Density, effective electron mass, formation energy and band gap calculated for crystals that contain iodine

The 7 crystals that contain iodine in the table below were treated with rev-vdW-DF2 in VASP 6.6.1, and their calculated density, effective electron mass, formation energy and band gap are listed.

```
crystal,density (g/cm³),electron mass (mₑ),formation energy (eV/atom),band gap (eV)
MgPbI4 (R-3m),5.469,0.680,-0.912,1.44
CdGe2I6 (P-3m1),5.236,0.627,-0.720,1.80
SnICl (Pnma),5.003,0.450,-1.016,2.32
MgZnI4 (P2/m),4.998,0.508,-1.078,1.88
Ge3I4Br2 (P-3m1),4.840,0.482,-0.696,1.18
Mg3ZnI8 (P-3m1),4.746,0.539,-1.233,2.10
Mg3ICl5 (P31m),2.790,0.353,-1.932,4.54
```

Crystals with a larger effective electron mass generally have a higher density as well. This tendency is not without exceptions. Mg3ZnI8 has a larger effective electron mass than SnICl (0.539 mₑ against 0.450 mₑ), yet its density is lower (4.746 g/cm³ against 5.003 g/cm³).